This table reports calculated mean nearest-neighbour distance and surface energy for 14 films that contain oxygen. The calculations used rigid-ion Morse in LAMMPS.

| crystal | crystal structure | film | mean nearest-neighbour distance (Å) | surface energy (J/m²) |
|---|---|---|---|---|
| ZnGeO3(11-20) | R3c | 5.1 Å | 1.822 | 1.7 |
| CaO(001) | rock salt | 4.8 Å | 2.387 | 0.8 |
| ZnSnO3(0001) | R-3 | 14.0 Å | 1.997 | 0.9 |
| TiGeO4(100) | Pmn2_1 | 8.7 Å | 1.812 | 2.2 |
| ZrO2(001) | rutile | 4.8 Å | 2.021 | 3.1 |
| SnO2(100) | Pbcn | 4.7 Å | 1.953 | 2.6 |
| CuScO2(11-20) | R-3m | 8.0 Å | 1.903 | 1.2 |
| SiO2(0001) | P3_221 | 16.4 Å | 1.567 | 2.6 |
| SrCa4O5(010) | C2/m | 3.4 Å | 2.298 | 1.3 |
| CaLi2SiO4(100) | I-42m | 7.6 Å | 1.782 | 1.3 |
| Mg3ZnO4(11-20) | R-3m | 6.0 Å | 2.020 | 2.0 |
| TiSiO4(001) | P2/c | 6.7 Å | 1.763 | 1.4 |
| Li2TiO3(010) | Immm | 3.9 Å | 1.937 | 1.2 |
| Mg2ZnO3(010) | C2/m | 4.5 Å | 2.052 | 2.0 |

The surface energy shows no systematic dependence on the mean nearest-neighbour distance among these crystals.